# Results for crystals of space group C222 that contain sulfur: volume per atom and lattice parameter c

Using MACE-MPA-0 in MACE, we computed the volume per atom and lattice parameter c of 9 crystals of space group C222 that contain sulfur. The table summarizes these results.

```
crystal     volume per atom (Å³)   c (Å)
ZrTi3S8                     21.1  6.8935
Zr3HfS8                     23.9  7.1967
Zr2HfGeS8                   24.4  7.0723
Zr2HfTiS8                   23.0  7.0885
ZrHf2TiS8                   22.7  7.0587
Zn5Te2SeS2                  24.5  5.8299
Si2GeS6                     28.8  7.1844
Cd6TeSeS4                   28.5  6.1221
Ge2BiSb3S8                  24.0  7.8323
```

No systematic dependence of the volume per atom on the lattice parameter c appears in these data. The lattice parameter c reaches its maximum of 7.8323 Å for Ge2BiSb3S8. Its minimum, 5.8299 Å, belongs to Zn5Te2SeS2.